# Effective hole masses for crystals that contain magnesium

The effective hole masses below were calculated for 9 crystals that contain magnesium with PBE+D3, using SIESTA 5.4.2. Structural relaxation used a different method, PBEsol. Mean atomic mass comes from the formula, not from the calculations.

| crystal | structure | hole mass (mₑ) | mean atomic mass (u) |
|---|---|---|---|
| MgTe | zinc blende | 0.42 | 75.95 |
| MgZn4S5 | R3m | 0.50 | 44.61 |
| MgZnHg2S4 | P3m1 | 0.33 | 77.39 |
| MgHg4S5 | I-4m2 | 0.13 | 98.70 |
| MgZn2CdO4 | P3m1 | 0.75 | 41.43 |
| MgCd3Te4 | P-43m | 0.23 | 108.99 |
| Mg3CdTe4 | P-43m | 0.36 | 86.97 |
| MgCdTe2 | P-4m2 | 0.30 | 97.98 |
| MgHg2PbS4 | P3m1 | 0.32 | 95.12 |

Of all entries, MgZn2CdO4 has the largest effective hole mass (0.75 mₑ) and MgHg4S5 the smallest (0.13 mₑ). As effective hole mass rises, mean atomic mass mostly falls. Compare MgCd3Te4 with MgHg4S5. With 0.23 mₑ, MgCd3Te4 has the larger effective hole mass (against 0.13 mₑ), yet its mean atomic mass of 108.99 u is higher than the 98.70 u of MgHg4S5. Mean effective hole mass: 0.53 mₑ for the 3 crystals that contain zinc, 0.29 mₑ for the rest.